We calculated the density of states near the Fermi level and work function of 17 films with (001) faces that contain tungsten with LDA in VASP 6.6.1. The results are collected in the table below. The structures used here are not relaxed with the same method. They were relaxed earlier with PBEsol.

```
crystal         crystal structure                     film  DOS within 0.2 eV of the Fermi level (states/eV per atom)  work function (eV)
WO2(001)                   rutile                    9.3 Å                                                        0.3                3.76
Al12W(001)                   Im-3                   11.3 Å                                                        0.4                4.23
WSiGe(001)                      –  12 Å, Ge at the surface                                                        0.4                5.10
TaW2Si2Ge(001)                  –  12 Å, Ta at the surface                                                        0.5                3.92
TaW6(001)                    C2/m                   21.1 Å                                                        0.5                4.36
Ti2WGe6(001)                 C222                   20.1 Å                                                        0.5                4.20
TaW2(001)                    Fmmm                   13.5 Å                                                        0.6                5.06
NbWSi(001)                      –  10 Å, Si at the surface                                                        0.6                4.74
PdW2Si2Ge(001)                  –  12 Å, Pd at the surface                                                        0.7                5.14
TiW2Si2Ge(001)                  –  12 Å, Ti at the surface                                                        0.7                3.57
W2Mo5(001)                      –   11 Å, W at the surface                                                        0.9                4.46
TiW2(001)                    Fmmm                    6.7 Å                                                        1.0                5.30
TaNbW(001)                      –  10 Å, Ta at the surface                                                        1.1                4.31
TiW(001)                   P2_1/m                   20.5 Å                                                        1.3                3.65
Nb2W(001)                       –  10 Å, Nb at the surface                                                        1.3                4.10
NbWMo(001)                      –  10 Å, Mo at the surface                                                        1.5                4.19
WMo2(001)                  I4/mmm                    4.7 Å                                                        2.0                4.39
```

Of all crystals in the table, WMo2(001) has the highest density of states near the Fermi level and WO2(001) the lowest. Knowing the density of states near the Fermi level of a crystal in this table does not tell us much about its work function. The 3 crystals that contain molybdenum have a mean density of states near the Fermi level of 1.5 states/eV per atom. The mean for the other crystals is 0.7 states/eV per atom.